This entry records lattice parameter a and minimum direct gap of 7 crystals of space group P3m1 that contain phosphorus. The values were calculated with SCAN+rVV10, using VASP. The mean atomic mass was not calculated but followed from the formula.

| crystal | mean atomic mass (u) | a (Å) | minimum direct gap (eV) |
|---|---|---|---|
| Al2GaInP4 | 45.30 | 3.914 | 1.520 |
| AlGaBP3 | 33.41 | 3.644 | 1.385 |
| AlIn3P4 | 61.92 | 4.070 | 1.503 |
| AlGaTlP3 | 65.67 | 3.968 | 0.837 |
| AlGaInP3 | 50.74 | 3.945 | 1.457 |
| AlSiP | 28.68 | 3.848 | 2.301 |
| AlGeP | 43.53 | 3.902 | 1.346 |

In most pairs of crystals, the one with the higher mean atomic mass also had the larger lattice parameter a. The comparison of AlGaBP3 with AlSiP ran the other way. With 33.41 u against 28.68 u, AlGaBP3 had the higher mean atomic mass, yet its lattice parameter a of 3.644 Å was smaller than the 3.848 Å of AlSiP. Averaged over the 3 crystals that contain indium, the lattice parameter a was 3.976 Å. For the rest it was 3.841 Å. In lattice parameter a, the table spanned 3.644 Å (AlGaBP3) to 4.070 Å (AlIn3P4).